# Maximum zone-centre phonon frequency without LO shift, lattice parameter a, minimum optical phonon frequency and density in crystals of space group P6_3mc that contain carbon

Listed below are 9 crystals of space group P6_3mc that contain carbon with their maximum zone-centre phonon frequency without LO shift, lattice parameter a, minimum optical phonon frequency and density, as computed with r2SCAN in VASP 6.6.1.

| crystal | max. phonon at Γ, no LO shift (cm⁻¹) | a (Å) | min. optical phonon at Γ (cm⁻¹) | density (g/cm³) |
|---|---|---|---|---|
| SiC | 927.89 | 3.076 | 200.3 | 3.226 |
| WC | 710.65 | 3.151 | 37.4 | 12.863 |
| GeC | 783.26 | 3.228 | 122.6 | 5.889 |
| AlInCO | 817.10 | 3.294 | 80.3 | 5.723 |
| SiSnC2 | 894.51 | 3.331 | 86.9 | 5.383 |
| AlTlCO | 755.10 | 3.380 | 10.5 | 8.031 |
| SnC | 657.01 | 3.569 | 78.2 | 6.746 |
| CuCSN | 2236.63 | 3.785 | 29.5 | 2.981 |
| AuCSN | 2231.00 | 4.063 | -89.3 | 5.025 |

The lattice parameter a ranges from 3.076 Å for SiC to 4.063 Å for AuCSN. The table shows a tendency for the lattice parameter a and the minimum optical phonon frequency to vary in opposite directions. SiSnC2 departs from this tendency: its lattice parameter a is larger than that of WC (3.331 Å against 3.151 Å), yet its minimum optical phonon frequency is higher (86.9 cm⁻¹ against 37.4 cm⁻¹). The series SiC 3.076 Å, GeC 3.228 Å, SnC 3.569 Å replaces one element by heavier members of its group, and the lattice parameter a grows at each step. Imaginary phonon frequencies are listed in the table as negative numbers. Their presence shows that the structure, as given, is not stable.